Calculations with PET-OMat-S in UPET 0.3.1 supplied the Poisson's ratio, elastic constant C44 and basal-plane lattice thermal conductivity at 300 K shown below for 8 crystals of two elements.

| crystal | Poisson's ratio | C44 (GPa) | basal-plane lattice thermal conductivity at 300 K (W/(m K)) |
|---|---|---|---|
| MgS (wurtzite) | 0.3543 | 18.27 | 32.77 |
| ZrO2 (P4_2/nmc) | 0.3451 | 18.50 | 4.05 |
| ZnO (wurtzite) | 0.3423 | 41.28 | 43.79 |
| MgTe (wurtzite) | 0.3408 | 10.34 | 11.17 |
| Al2S3 (R-3c) | 0.2738 | 44.35 | 7.96 |
| Si7Sn (P-4m2) | 0.2357 | 59.56 | 44.69 |
| Si7Ge (P-4m2) | 0.2155 | 70.31 | 70.76 |
| BP (wurtzite) | 0.1226 | 137.24 | 378.58 |

No crystal in the table exceeds the basal-plane lattice thermal conductivity at 300 K of BP, which is 378.58 W/(m K), and none falls below that of ZrO2, which is 4.05 W/(m K). A higher elastic constant C44 generally goes with a higher basal-plane lattice thermal conductivity at 300 K in this table, with some exceptions. Compared with MgTe, ZrO2 has the higher elastic constant C44 (18.50 GPa against 10.34 GPa) and yet the lower basal-plane lattice thermal conductivity at 300 K (4.05 W/(m K) against 11.17 W/(m K)).